**Lattice parameter b, volume per atom and lattice parameter c computed for a set of crystals of space group C222 that contain oxygen**

The lattice parameter b, volume per atom and lattice parameter c given here for 8 crystals of space group C222 that contain oxygen are results of PBEsol calculations run in GPAW.

| crystal | b (Å) | volume per atom (Å³) | c (Å) |
|---|---|---|---|
| ZrSi3O8 | 9.055 | 10.02 | 5.17 |
| ZrTi3O8 | 9.877 | 12.05 | 5.42 |
| ZrNb3O8 | 8.987 | 12.20 | 5.71 |
| Zr2HfSiO8 | 10.135 | 12.60 | 5.48 |
| Zr2HfTiO8 | 10.375 | 13.38 | 5.57 |
| ZrHf3O8 | 10.537 | 14.02 | 5.65 |
| Sn2CO6 | 9.043 | 16.28 | 6.02 |
| ZrSi2O6 | 9.908 | 17.25 | 6.02 |

The values of volume per atom span from 17.25 Å³ for ZrSi2O6 down to 10.02 Å³ for ZrSi3O8. A larger lattice parameter c mostly goes with a larger volume per atom in this table. The tendency does not hold for ZrNb3O8 and Zr2HfTiO8. Although ZrNb3O8 has a larger lattice parameter c, 5.71 Å against 5.57 Å, its volume per atom of 12.20 Å³ is smaller than the 13.38 Å³ of Zr2HfTiO8.